We calculated the ionisation energy, electron affinity and band gap of 10 films with (10-10) faces. The method was r2SCAN. The program was the unnamed code. The results are collected in the table below.

```json
[
  {"crystal": "BaCl2(10-10)", "crystal structure": "P-62m", "film": "13.8 Å", "ionisation energy (eV)": 7.2, "electron affinity (eV)": 1.92, "band gap (eV)": 5.3},
  {"crystal": "Li2HCl(10-10)", "crystal structure": "R-3m", "film": "3.8 Å", "ionisation energy (eV)": 5.7, "electron affinity (eV)": 2.00, "band gap (eV)": 3.7},
  {"crystal": "SiC(10-10)", "crystal structure": "wurtzite", "film": "13.3 Å, H-capped", "ionisation energy (eV)": 5.1, "electron affinity (eV)": 2.12, "band gap (eV)": 3.0},
  {"crystal": "AlN(10-10)", "crystal structure": "wurtzite", "film": "13.5 Å", "ionisation energy (eV)": 5.8, "electron affinity (eV)": 2.56, "band gap (eV)": 3.2},
  {"crystal": "Al5GaN6(10-10)", "crystal structure": "–", "film": "9 Å, Al at the surface", "ionisation energy (eV)": 6.0, "electron affinity (eV)": 2.65, "band gap (eV)": 3.3},
  {"crystal": "SrNiO3(10-10)", "crystal structure": "P6_3mc", "film": "9.3 Å", "ionisation energy (eV)": 4.5, "electron affinity (eV)": 2.80, "band gap (eV)": 1.7},
  {"crystal": "Mg2TeSe(10-10)", "crystal structure": "–", "film": "7 Å, Se at the surface", "ionisation energy (eV)": 5.8, "electron affinity (eV)": 3.68, "band gap (eV)": 2.2},
  {"crystal": "AlAs(10-10)", "crystal structure": "wurtzite", "film": "13.9 Å", "ionisation energy (eV)": 5.6, "electron affinity (eV)": 3.75, "band gap (eV)": 1.8},
  {"crystal": "In6SbAs2P3(10-10)", "crystal structure": "P31m", "film": "13.0 Å", "ionisation energy (eV)": 5.2, "electron affinity (eV)": 3.99, "band gap (eV)": 1.2},
  {"crystal": "MgZnSe2(10-10)", "crystal structure": "R-3m", "film": "4.4 Å", "ionisation energy (eV)": 4.6, "electron affinity (eV)": 4.27, "band gap (eV)": 0.3}
]
```

Now compare the electron affinity with the band gap. Crystals with a larger electron affinity mostly have a smaller band gap. This is a tendency, not a strict rule. Not every crystal follows this trend. Compare Al5GaN6(10-10) with SiC(10-10). Al5GaN6(10-10) has the larger electron affinity of the two, 2.65 eV against 2.12 eV. Yet its band gap is larger, 3.3 eV against 3.0 eV.